Crystals that contain phosphorus: Debye temperature and isotopically pure lattice thermal conductivity at 300 K

The table covers 10 crystals that contain phosphorus. For each one it lists the Debye temperature and isotopically pure lattice thermal conductivity at 300 K, as calculated in UPET with PET-MAD-S 1.6.

| crystal | structure | elastic Debye temperature (K) | lattice thermal conductivity at 300 K, single isotopes (W/(m K)) |
|---|---|---|---|
| Ga2In3P5 | Imm2 | 333.71 | 36 |
| AuP2 | P2_1/c | 274.73 | 3 |
| AlGa4As2P3 | R3m | 386.28 | 29 |
| Al3Ga3AsP5 | P3m1 | 444.58 | 45 |
| Al2Ga2InP5 | Imm2 | 417.35 | 30 |
| Cu2AgPSe4 | I-42m | 232.85 | 1 |
| Ga4SbAsP2 | Pmm2 | 337.67 | 27 |
| In5SbAsP3 | R3m | 246.87 | 12 |
| CaCd2P2 | P-3m1 | 314.16 | 4 |
| Al5Sb3P2 | R3m | 334.80 | 25 |

In most cases, going to a crystal with a higher isotopically pure lattice thermal conductivity at 300 K also brings a higher Debye temperature. A counterexample is Ga2In3P5, which has a higher isotopically pure lattice thermal conductivity at 300 K than AlGa4As2P3 (36 W/(m K) against 29 W/(m K)) and still a Debye temperature that is lower (333.71 K against 386.28 K). Averaged over the 5 crystals that contain gallium, the isotopically pure lattice thermal conductivity at 300 K is 33 W/(m K), compared with 9 W/(m K) for the remaining ones. The isotopically pure lattice thermal conductivity at 300 K runs from 1 W/(m K) for Cu2AgPSe4 up to 45 W/(m K) for Al3Ga3AsP5.